Computed Fermi velocity, density of states near the Fermi level and net spin moment per atom of crystals of three elements

The Fermi velocity, density of states near the Fermi level and net spin moment per atom of 13 crystals of three elements were calculated with PBEsol in Quantum ESPRESSO 7.5 and are listed below. Structural relaxation was done separately, with PBE. Unlike the other columns, the mean atomic mass is not a result of the calculations but of the formula.

```
crystal,mean Fermi velocity (×10⁵ m/s),DOS within 0.2 eV of the Fermi level (states/eV per atom),net moment per atom (μB),mean atomic mass (u)
MnAuSn (half-Heusler),8.2,0.3,1.4,123.5
Cr2HF (P-4m2),1.4,1.2,1.4,31.0
Co2NiIr (Pmm2),2.7,1.0,1.1,92.2
Co2NiCu (Pmm2),2.5,1.1,1.0,60.0
AlFeNi2 (P4/mmm),3.2,0.8,0.8,50.1
CoAgO2 (P4/mmm),2.2,1.0,0.8,49.7
CoNiCu (I4mm),3.1,0.9,0.8,60.4
CoNi2Cu (P4mm),2.6,1.1,0.7,60.0
CoBC (P-6m2),1.9,1.0,0.6,27.3
MnAl2Ni (P4/mmm),4.2,0.5,0.5,41.9
NiPdPt2 (Pmmm),2.7,1.6,0.4,138.8
NiAgPt2 (P4/mmm),3.4,1.1,0.3,139.2
CdCuO2 (R3m),1.8,0.8,0.1,52.0
```

Mean atomic mass and net spin moment per atom appear unrelated in these data.